Each row of the table belongs to one of 15 crystals that contain germanium and shows its shear modulus and bulk modulus, as CP2K calculates them with PBEsol.

| crystal | shear modulus (GPa) | bulk modulus (GPa) |
|---|---|---|
| Si3Ge (Fmm2) | 42.98 | 76.6 |
| SiGe (P6_3/mmc) | 53.95 | 76.5 |
| SrGeO3 (cubic perovskite) | 121.41 | 157.2 |
| Ge3N4 (Fd-3m) | 158.48 | 209.2 |
| SiGe (P3m1) | 50.27 | 76.3 |
| SiGe (Cm) | 53.54 | 76.6 |
| Ge3N4 (I-43d) | 97.21 | 167.7 |
| Ni2Pd2Si3Ge (Pm) | 67.91 | 161.9 |
| La2NbCrGe6 (P-3m1) | 68.09 | 104.7 |
| SiGe2 (Cmcm) | 50.02 | 72.0 |
| Zn2GeSnO6 (R3) | 46.68 | 157.7 |
| SiGe (P-3m1) | 52.14 | 76.7 |
| GeSe (R3m) | 32.06 | 46.9 |
| RuGe2 (I4/mcm) | 78.57 | 160.2 |
| Ge4Te3Se (R3m) | 28.98 | 42.2 |

Of all entries, Ge3N4 (Fd-3m) has the highest shear modulus, at 158.48 GPa, and Ge4Te3Se the lowest shear modulus, at 28.98 GPa. When we move to crystals whose bulk modulus is higher, the shear modulus mostly becomes higher too. Compare Zn2GeSnO6 with SiGe (P6_3/mmc): the bulk modulus is 157.7 GPa for Zn2GeSnO6 and 76.5 GPa for SiGe (P6_3/mmc), while the shear modulus is 46.68 GPa and 53.95 GPa. So the crystal with the higher bulk modulus here has the lower shear modulus. The comparison of Ni2Pd2Si3Ge with SrGeO3 shows the same kind of departure. With 161.9 GPa against 157.2 GPa, Ni2Pd2Si3Ge has the higher bulk modulus, but its shear modulus of 67.91 GPa is lower than that of SrGeO3, which is 121.41 GPa. A similar bulk modulus, 157.2 GPa for SrGeO3 and 157.7 GPa for Zn2GeSnO6, does not bring a similar shear modulus. The values are 121.41 GPa and 46.68 GPa.